The table holds 11 crystals of 5 elements with their minimum optical phonon frequency, transverse speed of sound and Poisson's ratio, all calculated with PET-OMat-S using UPET 0.3.1.

<table>
<tr><th>crystal</th><th>min. optical phonon at Γ (cm⁻¹)</th><th>transverse speed of sound (km/s)</th><th>Poisson's ratio</th></tr>
<tr><td>HfTiNbVN4 (P2/m)</td><td>-166</td><td>3.98</td><td>0.2772</td></tr>
<tr><td>TiTa2Nb2WN6 (P-6)</td><td>154</td><td>3.85</td><td>0.2658</td></tr>
<tr><td>Zn4Hg2Te4SeS (C2)</td><td>23</td><td>1.78</td><td>0.3053</td></tr>
<tr><td>Zn3Cd3TeSe3S2 (P31m)</td><td>42</td><td>1.98</td><td>0.3241</td></tr>
<tr><td>Mg2BeCd2HgS6 (Pm)</td><td>27</td><td>2.21</td><td>0.3429</td></tr>
<tr><td>CuAgHgGeS4 (Ama2)</td><td>21</td><td>1.67</td><td>0.3727</td></tr>
<tr><td>CuAgHgGeTe4 (Ama2)</td><td>20</td><td>1.29</td><td>0.3794</td></tr>
<tr><td>AlIn4AuAs5P (Cm)</td><td>38</td><td>1.86</td><td>0.3438</td></tr>
<tr><td>Al3InSbAs2P (Amm2)</td><td>32</td><td>2.30</td><td>0.3202</td></tr>
<tr><td>SrCaTaAlO6 (F-43m)</td><td>-138</td><td>4.07</td><td>0.2576</td></tr>
<tr><td>KNbCdWO6 (F-43m)</td><td>-71</td><td>3.20</td><td>0.3248</td></tr>
</table>

Crystals with a higher Poisson's ratio mostly have a lower transverse speed of sound, though not in every case. Mg2BeCd2HgS6 and Zn4Hg2Te4SeS do not fit the trend: Poisson's ratio 0.3429 against 0.3053, yet transverse speed of sound 2.21 km/s against 1.78 km/s, so the transverse speed of sound of Mg2BeCd2HgS6 is higher. CuAgHgGeTe4 has the highest Poisson's ratio in the table (0.3794), and SrCaTaAlO6 has the lowest Poisson's ratio (0.2576). Taking only the 4 crystals that contain mercury, I get a mean Poisson's ratio of 0.3501. The others give 0.3019. The Poisson's ratio hardly separates Zn3Cd3TeSe3S2 from KNbCdWO6 (0.3241 against 0.3248), while the transverse speed of sound does: 1.98 km/s against 3.20 km/s.

A note on the phonon frequencies: I list imaginary frequencies as negative numbers. Where one appears, the structure is not stable in this form.